**A table of mean nearest-neighbour distance, heat capacity at 300 K and Debye temperature for crystals that contain cadmium**

In this example, VASP 6.6.1 and PBEsol were used to calculate the mean nearest-neighbour distance, heat capacity at 300 K and Debye temperature for 6 crystals that contain cadmium, and the results are collected in the table below.

| crystal | mean nearest-neighbour distance (Å) | isobaric heat capacity at 300 K (J/(K·mol of atoms)) | elastic Debye temperature (K) |
|---|---|---|---|
| Li4Zn3CdAs4 (P-43m) | 2.56 | 23.28 | 360.20 |
| CdF2 (fluorite) | 2.34 | 23.17 | 317.90 |
| ZnCd2S3 (Imm2) | 2.39 | 23.00 | 254.89 |
| MgCd (Pmma) | 3.02 | 25.19 | 243.31 |
| BeCdTeSe (Pmm2) | 2.43 | 22.78 | 238.97 |
| MgCd2Te3 (P3m1) | 2.80 | 24.10 | 165.84 |

- A quick scan shows that the mean nearest-neighbour distance ranges from 2.34 Å for CdF2 up to 3.02 Å for MgCd.
- One trend stands out: when the heat capacity at 300 K is higher, the mean nearest-neighbour distance is in most cases larger too.
- Looking closely, CdF2 and BeCdTeSe do not fit the pattern. The heat capacity at 300 K is 23.17 J/(K·mol of atoms) for CdF2 and 22.78 J/(K·mol of atoms) for BeCdTeSe, while the mean nearest-neighbour distance is 2.34 Å for CdF2 and 2.43 Å for BeCdTeSe, so the mean nearest-neighbour distance of CdF2 is smaller.